Below are the net spin moment per atom, formation energy and degree of spin polarisation near the Fermi level for 16 crystals that contain cobalt, calculated with PBE as implemented in GPAW 26.7.0.

```
crystal,net moment per atom (μB),formation energy (eV/atom),degree of spin polarisation (%)
Co2Cu (P4/mmm),1.19,0.774,80.32
Co3Pd (Cu3Au type),1.40,0.064,75.17
AlCo2Cu (P4/mmm),0.33,-0.100,72.56
Co5Cu2Ag (Pm),1.06,0.242,70.06
CoIrBi2O6 (P4mm),0.32,-0.771,66.75
Fe2Co7Pd (P3m1),1.67,0.080,64.54
CoCu2Ag (P2/m),0.37,0.271,63.79
CoCuPt2 (P-6m2),0.59,-0.073,61.64
CoPdGe (P-62m),0.28,-0.248,56.24
Co3Cu5 (P2/m),0.62,0.146,55.74
CoCu2 (CdI2 type),0.51,0.103,55.34
Co3Rh (Cmc2_1),1.45,0.029,44.29
Ba2MnCoO6 (P4/mmm),0.58,-1.835,27.84
Co3Cu2Ru (P3m1),0.74,0.119,26.56
CoCu2Mo (Amm2),0.12,0.232,20.17
TaCoW (P3m1),0.29,0.280,15.02
```

The formation energy spans from −1.835 eV/atom for Ba2MnCoO6 up to 0.774 eV/atom for Co2Cu. There is no obvious connection between the net spin moment per atom and the formation energy across these crystals. Despite a very similar net spin moment per atom, 0.59 μB and 0.58 μB, the formation energy of CoCuPt2 (−0.073 eV/atom) is clearly different from that of Ba2MnCoO6 (−1.835 eV/atom).